Crystals of four elements: minimum optical phonon frequency, mean nearest-neighbour distance and maximum zone-centre phonon frequency without LO shift

Here we have 13 crystals of four elements, and the table gives their minimum optical phonon frequency, mean nearest-neighbour distance and maximum zone-centre phonon frequency without LO shift as we calculate them with MACE-MPA-0+D3(BJ) in MACE 0.3.16.

| crystal | min. optical phonon at Γ (cm⁻¹) | mean nearest-neighbour distance (Å) | max. phonon at Γ, no LO shift (cm⁻¹) |
|---|---|---|---|
| LaScAl2O6 (P4/mmm) | -249.72 | 1.99 | 879.7 |
| Ba2SrTi3O9 (Amm2) | -87.31 | 2.07 | 787.4 |
| Lu2AlGaO6 (P-6m2) | 78.98 | 1.96 | 784.2 |
| SrZrAl2O6 (I-42m) | -237.37 | 1.99 | 753.6 |
| ZrZnAl2N4 (Pm) | 115.39 | 1.93 | 727.4 |
| Ba2TiSiO6 (Fm-3m) | 123.83 | 2.06 | 677.7 |
| Sc2AlGa2N5 (C2/m) | 32.64 | 2.06 | 632.6 |
| NaLaAu4O8 (I-4) | 92.02 | 2.10 | 600.0 |
| MgBeHg2S4 (P3m1) | 12.21 | 2.34 | 580.3 |
| MgZnI2Br2 (Pmm2) | 28.94 | 2.55 | 304.0 |
| BiSbTe2S (C2/m) | 46.02 | 2.96 | 231.2 |
| CaCu2GeTe4 (I-4) | 21.69 | 2.63 | 200.7 |
| MnPbI2Cl2 (P2/m) | 47.46 | 2.74 | 198.8 |

BiSbTe2S has the largest mean nearest-neighbour distance in the table, 2.96 Å, and ZrZnAl2N4 has the smallest, 1.93 Å. Mean nearest-neighbour distance and maximum zone-centre phonon frequency without LO shift tend to pull in opposite directions here: a larger mean nearest-neighbour distance usually comes with a lower maximum zone-centre phonon frequency without LO shift. Ba2SrTi3O9 breaks this: its mean nearest-neighbour distance is 2.07 Å against 1.93 Å for ZrZnAl2N4, so it has the larger mean nearest-neighbour distance, yet its maximum zone-centre phonon frequency without LO shift of 787.4 cm⁻¹ is higher than the 727.4 cm⁻¹ of ZrZnAl2N4. Here we follow the usual convention: the table gives imaginary phonon frequencies as negative values. Where one appears, the structure is not stable in this form.